This table lists the volumes per atom of 9 crystals of space group P2, calculated with PET-OMAD-S in UPET. The mean atomic mass is taken from the formula rather than from the calculations.

| crystal | volume per atom (Å³) | mean atomic mass (u) |
|---|---|---|
| Hf3WSi5Ge3 | 15.661 | 90 |
| Zr3WSi5Ge3 | 15.929 | 68 |
| WGePbO6 | 20.637 | 62 |
| Ti3WSi5Ge3 | 14.249 | 57 |
| TiTaMoSi6 | 13.769 | 55 |
| HfTi3Si6Ge2 | 14.751 | 53 |
| TaAl2BiO8 | 10.443 | 48 |
| Y2Sc2AlIn3N8 | 12.229 | 47 |
| Na6WSiO8 | 11.818 | 30 |

Among these, WGePbO6 has the largest volume per atom (20.637 Å³) and TaAl2BiO8 has the smallest volume per atom (10.443 Å³). The volume per atom and the mean atomic mass mostly move together, so a larger volume per atom usually means a higher mean atomic mass. Not every pair fits. The volume per atom of WGePbO6 is larger than that of Hf3WSi5Ge3 (20.637 Å³ against 15.661 Å³), and still the mean atomic mass of WGePbO6 is lower (62 u against 90 u).